The calculations cover 10 indium vacancies. They were run with PET-OMAD-S in UPET. The table collects the resulting outward shift of the neighbours, maximum shift of a host atom and defect formation energy.

```
crystal    crystal structure                                                 defect  mean outward shift of neighbours (Å)  max. shift of a host atom (Å)  defect formation energy (eV)
MgIn7                  Fm-3m  In vacancy (next to 10 In and 2 Mg), cell of 31 atoms                                  −0.1                           0.11                         0.369
In7Bi                  P-6m2             In vacancy (site 3 of 3), cell of 23 atoms                                   0.0                           0.04                         0.486
In3Bi2Sb                Pmm2             In vacancy (site 3 of 4), cell of 23 atoms                                  −0.1                           0.27                         0.583
YIn3              Cu3Au type                           In vacancy, cell of 31 atoms                                   0.0                           0.08                         0.997
AlGaInSb3                 Cm             In vacancy (site 2 of 2), cell of 23 atoms                                  −0.4                           0.46                         2.171
In3Sb2As                P3m1   In vacancy (next to 1 As and 3 Sb), cell of 23 atoms                                  −0.5                           0.50                         2.369
Ga3InAs4                Amm2                           In vacancy, cell of 31 atoms                                  −0.4                           0.52                         2.617
GaIn6As7                  Cm             In vacancy (site 1 of 6), cell of 27 atoms                                  −0.4                           0.57                         3.069
Nb3In                  Pm-3n                           In vacancy, cell of 31 atoms                                  −0.1                           0.08                         3.090
InN                rock salt                           In vacancy, cell of 31 atoms                                   0.2                           0.16                         4.072
```

Of all crystals in the table, the In vacancy in GaIn6As7 has the largest maximum shift of a host atom, at 0.57 Å. The smallest maximum shift of a host atom belongs to the In vacancy in In7Bi, at 0.04 Å. The outward shift of the neighbours and the maximum shift of a host atom tend to move in opposite directions. A larger outward shift of the neighbours mostly comes with a smaller maximum shift of a host atom. One exception is the In vacancy in InN against the In vacancy in Nb3In. The In vacancy in InN has the larger outward shift of the neighbours (0.2 Å against −0.1 Å). Yet its maximum shift of a host atom is larger: 0.16 Å against 0.08 Å. The 3 crystals that contain arsenic have a mean maximum shift of a host atom of 0.53 Å. The others have a mean of 0.17 Å.